This table holds calculated transverse speed of sound and volume per atom for 18 crystals of three elements. The method was PET-OMAD-S+D3(BJ), and the program was UPET.

```
crystal                    transverse speed of sound (km/s)  volume per atom (Å³)
Ga7Sb2As5 (R3m)                                        2.47                23.501
Mg5Te3Se2 (I-4m2)                                      1.69                29.168
BaNa2S2 (P-3m1)                                        2.55                25.266
Cd4Se3S (P-43m)                                        1.54                26.410
ZnCd3Se4 (P2_1)                                        1.67                25.718
BaTiO3 (cubic perovskite)                              4.32                12.296
ScAl3N4 (Pm-3m)                                        6.93                 8.977
Ru4Si3Ge (R3)                                          3.27                12.755
Cd2SeS (P-4m2)                                         1.60                25.590
Si7SnC8 (Pm)                                           6.23                10.792
AlB2Sb3 (C222_1)                                       2.96                20.601
AlGa2N3 (I-4m2)                                        4.43                10.887
Mg3Cd5S8 (Pm)                                          1.97                23.203
ZnCd2Te3 (Imm2)                                        1.64                30.830
Al2SbAs (P-4m2)                                        2.80                25.103
ZnHgSe2 (P3m1)                                         1.60                24.645
YGaN2 (Pmc2_1)                                         2.38                13.933
WMo2Si6 (C222)                                         4.36                12.832
```

In most cases, where the volume per atom is larger, the transverse speed of sound is lower. The trend fails for Mg5Te3Se2 against ZnHgSe2. Volume per atom: 29.168 Å³ and 24.645 Å³. Transverse speed of sound: 1.69 km/s and 1.60 km/s. The transverse speed of sound of Mg5Te3Se2 is higher despite the larger volume per atom.